**Formation energy, minimum optical phonon frequency and maximum zone-centre phonon frequency without LO shift of crystals that contain aluminium: calculated values**

For each of 11 crystals that contain aluminium, the table gives the formation energy, minimum optical phonon frequency and maximum zone-centre phonon frequency without LO shift as calculated with PBEsol in VASP.

| crystal | formation energy (eV/atom) | min. optical phonon at Γ (cm⁻¹) | max. phonon at Γ, no LO shift (cm⁻¹) |
|---|---|---|---|
| AlCd7 (P4/mmm) | 0.057 | 36 | 167 |
| HfAlAu (half-Heusler) | -0.550 | 163 | 262 |
| LaAlAsP (P3m1) | -0.519 | 24 | 330 |
| AlHgSbSe (R3m) | -0.238 | 29 | 342 |
| AlGa2As3 (Imm2) | -0.351 | 74 | 356 |
| Al3CuAs2S2 (P-4m2) | -0.600 | 66 | 431 |
| Al3In2P5 (Imm2) | -0.420 | 64 | 437 |
| Al3Ga2AsP4 (R3m) | -0.473 | 54 | 453 |
| Y2AlGaN4 (I-4) | -1.236 | 174 | 659 |
| AlGaAu2O4 (R-3m) | -1.606 | 56 | 718 |
| TaAl3O7 (C222_1) | -2.684 | -266 | 978 |

The highest formation energy in the table belongs to AlCd7 (0.057 eV/atom), the lowest to TaAl3O7 (-2.684 eV/atom). Crystals with a higher maximum zone-centre phonon frequency without LO shift mostly have a lower formation energy. The tendency does not hold for AlGa2As3 and HfAlAu. With 356 cm⁻¹ against 262 cm⁻¹, AlGa2As3 has the higher maximum zone-centre phonon frequency without LO shift, but its formation energy, -0.351 eV/atom, is higher than that of HfAlAu, -0.550 eV/atom. Comparing Al3In2P5 with LaAlAsP gives another exception, since for Al3In2P5 a higher maximum zone-centre phonon frequency without LO shift (437 cm⁻¹ against 330 cm⁻¹) comes together with a formation energy that is higher (-0.420 eV/atom against -0.519 eV/atom). Any negative frequency in this table is an imaginary frequency. Its presence means that the structure is not stable in its current form.